### Table of mean nearest-neighbour distance and formation energy for crystals of space group I4_1/amd

This table holds calculated mean nearest-neighbour distance and formation energy for 12 crystals of space group I4_1/amd. The method is SevenNet-l3i5, and the program is SevenNet.

| crystal | mean nearest-neighbour distance (Å) | formation energy (eV/atom) |
|---|---|---|
| LiTiO2 | 2.0395 | −2.63 |
| GeO2 | 1.8947 | −1.54 |
| CeSnO4 | 2.0213 | −2.34 |
| NbBO4 | 1.5811 | −2.49 |
| LaNO4 | 1.5692 | −1.45 |
| YAlN2 | 2.0523 | −1.24 |
| SrCu2O2 | 1.9759 | −1.39 |
| SiGeO4 | 1.6856 | −1.86 |
| HfO2 | 2.0665 | −3.56 |
| SbO2 | 2.1505 | −1.19 |
| NbO2 | 2.0398 | −2.40 |
| LuPO4 | 1.6721 | −3.06 |

The formation energy ranges from −3.56 eV/atom for HfO2 up to −1.19 eV/atom for SbO2. Knowing the formation energy of a crystal in this table tells us little about its mean nearest-neighbour distance.